The unnamed code was used with PBEsol to calculate the effective electron mass and band gap of the 14 crystals that contain aluminium tabulated below.

| crystal | structure | electron mass (mₑ) | band gap (eV) |
|---|---|---|---|
| La3LuAl4O12 | Im-3m | 0.517 | 3.3 |
| ScAl3Ga4O12 | P1 | 0.330 | 3.1 |
| LaAl2BiO6 | P4/nbm | 0.589 | 2.9 |
| MnAl2O4 | spinel | 0.371 | 2.3 |
| Mg2TaAlO6 | Fm-3m | 0.310 | 1.7 |
| KAl4IO6 | P6/mmm | 0.339 | 1.6 |
| K2AlInTe4 | I-42m | 0.309 | 1.2 |
| AlGaAsP | Pc | 0.114 | 1.1 |
| SrAl2SnO6 | I-42m | 0.314 | 0.9 |
| Al6BiSbAs4 | C222 | 0.103 | 0.8 |
| Y2Al2InN5 | R3m | 0.369 | 0.6 |
| Al2GaB2P5 | R3m | 0.369 | 0.6 |
| Al6Ag2AsP3Te4 | Fmm2 | 0.389 | 0.5 |
| Sc4Al3N7 | C2/m | 0.325 | 0.3 |

Sorting by effective electron mass does not bring the values of band gap into any recognisable order.